I have now computed work function, net spin moment per atom and density of states near the Fermi level for 9 films with (010) faces with PBE, running Quantum ESPRESSO, and the results are collected in the following table.

\begin{tabular}{lrrrrr}
\hline
crystal & crystal structure & film & work function (eV) & net moment per atom (μB) & DOS within 0.2 eV of the Fermi level (states/eV per atom) \\
\hline
Ti4AlGaSi2(010) & – & 10 Å, Al at the surface & 4.26 & 0.21 & 0.9 \\
Ti2CrN3(010) & Immm & 8.4 Å & 3.37 & 0.39 & 0.4 \\
FeCoB2(010) & Pmc2\_1 & 7.9 Å & 4.58 & 0.51 & 0.8 \\
Fe5Ni(010) & Cmmm & 6.0 Å & 4.73 & 2.42 & 1.1 \\
FeCo(010) & Cmmm & 12.1 Å & 4.90 & 2.26 & 0.9 \\
TiVO4(010) & Cmmm & 9.9 Å & 5.36 & 0.17 & 0.4 \\
Ti4GaCdSi2(010) & – & 10 Å, Cd at the surface & 4.21 & 0.21 & 0.9 \\
CoTe2(010) & – & 9 Å, Te at the surface & 4.76 & 0.02 & 0.7 \\
Fe3Co2Ni(010) & Cmmm & 11.7 Å & 4.70 & 2.09 & 1.0 \\
\hline
\end{tabular}

As far as I can see, the density of states near the Fermi level tends to follow the net spin moment per atom: where the net spin moment per atom is larger, the density of states near the Fermi level is usually higher too. The trend does not hold for FeCoB2(010) and Ti4AlGaSi2(010). Although the net spin moment per atom of FeCoB2(010) is larger (0.51 μB compared with 0.21 μB), its density of states near the Fermi level of 0.8 states/eV per atom is lower than the 0.9 states/eV per atom of Ti4AlGaSi2(010). I split the table: the mean density of states near the Fermi level is 1.0 states/eV per atom for the 4 crystals that contain iron and 0.7 states/eV per atom for the remaining ones.